### Calculated density of states near the Fermi level, density and volume per atom, crystals that contain titanium

This table holds density of states near the Fermi level, density and volume per atom of 6 crystals that contain titanium. None of it is measured. I calculated everything with MS-B86bl in VASP 6.6.1.

| crystal | structure | DOS within 0.2 eV of the Fermi level (states/eV per atom) | density (g/cm³) | volume per atom (Å³) |
|---|---|---|---|---|
| TiW | Fd-3m | 1.5 | 12.030 | 16.0 |
| TiRh7 | Fm-3m | 0.8 | 11.560 | 13.8 |
| TiCu7 | Fm-3m | 0.7 | 8.360 | 12.2 |
| Ti2Pd | P4/nmm | 1.3 | 6.839 | 16.4 |
| TiN | rock salt | 0.4 | 5.354 | 9.6 |
| TiN | zinc blende | 0.4 | 4.214 | 12.2 |

Of all entries, Ti2Pd has the largest volume per atom (16.4 Å³) and TiN (rock salt) the smallest (9.6 Å³). Where the density of states near the Fermi level is higher, the volume per atom is mostly larger as well. TiW and Ti2Pd go against this. TiW has the higher density of states near the Fermi level (1.5 states/eV per atom against 1.3 states/eV per atom), yet its volume per atom is smaller: 16.0 Å³ against 16.4 Å³.